Calculations with PBE+D3 in CP2K have given us the mean nearest-neighbour distance, minimum direct gap and density of 10 crystals that contain fluorine, which are set out in the table below. No calculation stands behind the mean atomic mass, which we obtained from the formula of each crystal.

```
crystal              mean nearest-neighbour distance (Å)  mean atomic mass (u)  minimum direct gap (eV)  density (g/cm³)
AlPbS2F (P4/mmm)                                   2.343                    63                     0.78              5.9
Sr3PbF8 (C2/m)                                     2.540                    52                     5.36              5.0
Ca2SnPbF8 (P4mm)                                   2.286                    47                     3.48              4.8
BaSr3F8 (C2/m)                                     2.547                    46                     6.69              4.3
Sr3CdF8 (C2/m)                                     2.452                    44                     4.87              4.6
NaAgF2 (R-3m)                                      2.371                    42                     1.68              5.0
LiAgF2 (R-3m)                                      2.044                    38                     3.01              5.2
Ba3Mg2ZnB3O9F3 (R3)                                1.769                    36                     4.11              4.3
SbPF10 (P-1)                                       1.752                    29                     3.58              3.3
H4NF (P6_3mc)                                      1.150                     6                     9.38              1.0
```

Among these crystals, H4NF has the largest minimum direct gap, at 9.38 eV, while AlPbS2F has the smallest, at 0.78 eV. On the whole, crystals with a larger minimum direct gap tend to have a lower density, although the trend is not without exceptions. The comparison between Sr3PbF8 and SbPF10 runs the other way. Although the minimum direct gap of Sr3PbF8 is larger, at 5.36 eV against 3.58 eV, its density is higher, at 5.0 g/cm³ against 3.3 g/cm³.